## Comparing crystals that contain silicon by band gap and effective electron mass

Using LDA in VASP, we calculated the band gap and effective electron mass of 8 crystals that contain silicon, and the results are collected in the table below. The crystal structures had already been relaxed with HSE06 before these calculations were made. Mean atomic masses come straight from the formulae rather than from the calculations.

| crystal | structure | band gap (eV) | mean atomic mass (u) | electron mass (mₑ) |
|---|---|---|---|---|
| TiSiO4 | F-43m | 4.1 | 23.32 | 3.436 |
| TiSiO4 | P6_3mc | 4.1 | 23.32 | 2.695 |
| SnSiO4 | F-43m | 3.0 | 35.13 | 0.503 |
| SiGe5N8 | Pm | 2.7 | 35.95 | 0.310 |
| Si3Ge4SnC8 | Fmm2 | 1.6 | 36.85 | 0.387 |
| SiGe4Sn3C8 | Fmm2 | 1.4 | 48.18 | 0.369 |
| Cd4SiGeO8 | P2/m | 0.8 | 48.45 | 0.173 |
| Ag2SiSe3 | Cmc2_1 | 0.4 | 80.12 | 0.093 |

As a loose trend, the band gap is larger in those crystals whose effective electron mass is larger. One pair that breaks the pattern is Si3Ge4SnC8 and SiGe5N8. Although Si3Ge4SnC8 has a larger effective electron mass (0.387 mₑ, compared with 0.310 mₑ for SiGe5N8), its band gap is smaller (1.6 eV, compared with 2.7 eV). The 4 crystals that contain oxygen have a mean effective electron mass of 1.702 mₑ, against 0.290 mₑ for the rest.